My calculations with rSCAN in GPAW 26.7.0 gave the densities of the 11 crystals that contain sulfur shown in the table. The column with the mean atomic mass only depends on the formula, so it is not a calculated result.

| crystal | structure | density (g/cm³) | mean atomic mass (u) |
|---|---|---|---|
| Be2SeS | P-4m2 | 3.4 | 32 |
| SrAl2B2S7 | R32 | 2.0 | 32 |
| Fe2S3 | R-3c | 5.0 | 42 |
| Be2TeS | P-4m2 | 4.0 | 44 |
| GeS2 | I-42d | 3.2 | 46 |
| CaCu2S2 | I4/mmm | 4.6 | 46 |
| CdZnS2 | P3m1 | 4.5 | 60 |
| SrAg2S2 | P-3m1 | 5.5 | 73 |
| MgSnPbS3 | P3m1 | 5.4 | 74 |
| Cu2PbS2 | I4/mmm | 7.4 | 80 |
| TlCuS2 | P-4m2 | 6.2 | 83 |

I found the highest density for Cu2PbS2, at 7.4 g/cm³, while the lowest belongs to SrAl2B2S7, at 2.0 g/cm³. In general I found that a higher mean atomic mass goes together with a higher density, but not in every case. For GeS2 and Fe2S3, the relation is reversed. The mean atomic mass of GeS2 is higher (46 u against 42 u), but its density is lower (3.2 g/cm³ against 5.0 g/cm³). At first it seemed odd to me that GeS2 is less dense than Fe2S3 while having heavier atoms. The explanation is that the volume per atom is 23.98 Å³ in GeS2 against 13.71 Å³ in Fe2S3, and density is mean atomic mass divided by volume per atom. For the 3 crystals that contain copper, I got a mean density of 6.1 g/cm³, compared with 4.1 g/cm³ for all other crystals in the table.